For 13 crystals of space group Pm-3m, the densities were calculated with PBE in the unnamed code and collected in the table below. The mean atomic mass listed for each crystal followed from its formula and was not computed.

```
crystal	mean atomic mass (u)	density (g/cm³)
CaH4	9	1.01
Be4S	14	1.73
Cr3RhB	54	7.69
Y3Be2	57	3.46
Ti3Ge2	58	4.71
Sc6WS	61	4.57
Rb4S3	63	2.42
BaY3Si	86	4.04
CuMo4	89	8.38
In4Sb	116	5.55
Sn4Te	120	5.01
HgPt3Ru	177	13.21
HfAu3Sb	178	10.59
```

A higher mean atomic mass mostly went together with a higher density. Not every crystal followed this tendency. BaY3Si, with a mean atomic mass of 86 u, had a higher mean atomic mass than Cr3RhB (54 u), yet its density of 4.04 g/cm³ was lower than the 7.69 g/cm³ of Cr3RhB. The lower density of BaY3Si compared with Cr3RhB came from the larger volume per atom of BaY3Si, 35.56 Å³ against 11.65 Å³. This outweighed its heavier atoms. Taken separately, the 3 crystals that contain sulfur averaged 2.91 g/cm³ in density, while the others averaged 6.37 g/cm³.

As is usual with PBE, the volumes were expected to come out slightly larger than measured, and the densities slightly too low.